For this exercise we computed the mean nearest-neighbour distance, formation energy and density of 10 crystals that contain magnesium with MACE-MPA-0, using MACE 0.3.16, and collected the results in the following table.

```
crystal	mean nearest-neighbour distance (Å)	formation energy (eV/atom)	density (g/cm³)
MgCd (P4/mmm)	3.0816	-0.095	5.23
Ca2Mg4Bi3As (Cm)	2.8955	-0.618	5.06
Mg2ZnCd3Te2Se4 (Cm)	2.6280	-0.787	4.70
LaLuMgS4 (I4mm)	2.4819	-1.622	4.97
Mg3Cu3P4 (P-43m)	2.4282	-0.242	3.54
MgZn3Cd2S6 (P31m)	2.4021	-0.838	3.90
MgSnN2 (P-6m2)	2.1542	-0.295	5.40
Pr2MgSnO6 (P4/mmm)	2.1311	-2.702	6.71
LaYMgO4 (I4mm)	2.0917	-3.256	5.72
Mg3Sn2O7 (Cmc2_1)	2.0442	-2.283	5.09
```

If you plot the formation energy against the mean nearest-neighbour distance, most points follow a rising trend, so a larger mean nearest-neighbour distance usually means a higher formation energy. You can see an exception in LaLuMgS4 and MgSnN2: LaLuMgS4 has the larger mean nearest-neighbour distance of the two, 2.4819 Å compared with 2.1542 Å, and still its formation energy (−1.622 eV/atom) is lower than that of MgSnN2 (−0.295 eV/atom). MgSnN2 and Pr2MgSnO6 have nearly equal mean nearest-neighbour distances, 2.1542 Å and 2.1311 Å, yet quite different formation energies, −0.295 eV/atom and −2.702 eV/atom. The formation energy ranges from −3.256 eV/atom for LaYMgO4 up to −0.095 eV/atom for MgCd. Grouping the crystals gives the following means for the formation energy: −2.747 eV/atom for the 3 that contain oxygen, and −0.642 eV/atom for the remainder.